# Calculated band gap, ionisation energy and electron affinity of films with (110) faces that contain phosphorus

The table lists the calculated band gap, ionisation energy and electron affinity of 10 films with (110) faces that contain phosphorus. All values were obtained with PBEsol in VASP.

```
crystal,crystal structure,film,band gap (eV),ionisation energy (eV),electron affinity (eV)
Be5Sn5As4P6(110),–,"10 Å, As at the surface",0.2,4.920,4.70
GaB3P4C8(110),–,"11 Å, Ga at the surface",0.2,4.886,4.66
GaInP2(110),Pmn2_1,3.6 Å,0.4,4.746,4.39
Be5Sn5Sb4P6(110),–,"10 Å, Sb at the surface",0.4,4.640,4.21
SrCaPBr(110),–,"9 Å, Ca at the surface",0.5,3.325,2.80
Cd2Ge2As3P(110),–,"8 Å, P at the surface",0.6,5.130,4.49
Al5As2P3(110),–,"10 Å, As at the surface",0.7,5.488,4.74
CdSnP2(110),I-42d,4.2 Å,1.3,5.546,4.23
ScPO4(110),I4_1/amd,9.3 Å,4.3,7.876,3.60
LuPO4(110),I4_1/amd,9.6 Å,4.7,7.568,2.87
```

The ionisation energies and band gaps in the table are broadly correlated: crystals with a higher ionisation energy mostly show a larger band gap. Counter to this tendency, the band gap of Be5Sn5As4P6(110) (0.2 eV) is smaller than that of SrCaPBr(110) (0.5 eV), even though the ionisation energy of Be5Sn5As4P6(110) is higher (4.920 eV vs 3.325 eV). The ionisation energy ranges from 3.325 eV for SrCaPBr(110) to 7.876 eV for ScPO4(110).